Computed shear modulus, band gap and elastic constant C12 of crystals that contain oxygen

Listed below are 10 crystals that contain oxygen together with their shear modulus, band gap and elastic constant C12. These quantities were computed with r2SCAN+D3(BJ), and the calculations were run in VASP. Unlike the other quantities, the mean atomic mass is determined by the formula alone and was not calculated.

| crystal | structure | shear modulus (GPa) | band gap (eV) | C12 (GPa) | mean atomic mass (u) |
|---|---|---|---|---|---|
| TeO2 | rutile | 49 | 0.000 | 152 | 53.2 |
| MgO | rock salt | 144 | 5.885 | 95 | 20.2 |
| CaSnO3 | cubic perovskite | 96 | 2.650 | 94 | 41.4 |
| SrSnO3 | cubic perovskite | 105 | 2.225 | 93 | 50.9 |
| SrO | rock salt | 62 | 3.744 | 48 | 51.8 |
| BaTl2O2 | R-3m | 15 | 1.950 | 43 | 115.6 |
| SrTl2O2 | R-3m | 20 | 2.002 | 39 | 105.7 |
| CO2 | rutile | 5 | 7.184 | 9 | 14.7 |
| As2O3 | Fd-3m | 12 | 4.540 | 9 | 39.6 |
| SeCO | R3m | 4 | 4.246 | 4 | 35.7 |

Among the crystals in the table, MgO has the highest shear modulus, at 144 GPa, and SeCO has the lowest shear modulus, at 4 GPa. The table shows a tendency for the elastic constant C12 to increase along with the shear modulus, such that crystals with a higher shear modulus mostly have a higher elastic constant C12. One deviation concerns SrSnO3 and TeO2. The shear modulus is higher for SrSnO3, at 105 GPa against 49 GPa, but the elastic constant C12 of SrSnO3, 93 GPa, is lower than that of TeO2, 152 GPa.